Calculations with PBEsol in Quantum ESPRESSO 7.5 give the density of states near the Fermi level and maximum atomic spin moment of the 10 crystals that contain ruthenium collected in the table. The crystal structures had been relaxed beforehand with another method, PBE. The mean atomic mass follows from the formula of each crystal and is not among the calculated results.

```
crystal,structure,mean atomic mass (u),DOS within 0.2 eV of the Fermi level (states/eV per atom),max. spin moment of an atom (μB)
Sr2HfRuO6,I4/m,55.1,0.28,1.077
CrRuN2,P3m1,45.3,0.44,1.542
Cu6PdRuN2,P4/mmm,61.7,0.50,1.309
SrRuO3,I4/mcm,47.3,0.51,0.935
CaRuO3,I4/mcm,37.8,0.62,0.891
KScRu2O6,Amm2,38.2,0.65,0.370
FeRuBi2O6,R3,67.1,0.66,3.470
K2TlRuF6,Fm-3m,49.8,0.76,0.629
Co5Ru3,Pmm2,74.7,1.14,1.720
Co3Ni3Ru2,P4mm,69.4,1.44,1.686
```

The maximum atomic spin moment ranges from 0.370 μB for KScRu2O6 to 3.470 μB for FeRuBi2O6. Crystals with a larger maximum atomic spin moment mostly have a higher mean atomic mass as well. An exception is CrRuN2: its maximum atomic spin moment is larger than that of Sr2HfRuO6 (1.542 μB against 1.077 μB), yet its mean atomic mass is lower (45.3 u against 55.1 u).